### Table of elastic constant C13 and volume per atom, crystals of three elements

Calculations with PET-OMat-S in UPET gave the elastic constant C13 and volume per atom shown here. The set covers 12 crystals of three elements.

```
crystal	structure	C13 (GPa)	volume per atom (Å³)
Rb2PtSi2	P-3m1	0.5	41.7
KAsS2	R-3m	26.4	23.5
CoNi2Pd	P4/mmm	152.4	12.0
GaInP2	P3m1	30.0	23.6
CuAgSn	I4/mmm	66.4	18.5
AlIn5P6	P3m1	32.0	25.4
Al2AsP	P-4m2	54.2	22.2
RbNiCl3	P6_3/mmc	6.0	25.7
FeCo2Cu	P4/mmm	153.3	11.3
TiWN	I4_1md	157.7	12.3
CoIr2Ru3	P-3m1	123.9	13.7
Y4ScAs5	I4/m	24.4	24.0
```

In most cases, where the volume per atom is larger, the elastic constant C13 is lower. Compare AlIn5P6 and KAsS2. AlIn5P6 has the larger volume per atom, 25.4 Å³ against 23.5 Å³. Its elastic constant C13, 32.0 GPa, is still higher than the 26.4 GPa of KAsS2. Of all entries, Rb2PtSi2 shows the largest volume per atom, 41.7 Å³. At the other end is FeCo2Cu, with 11.3 Å³.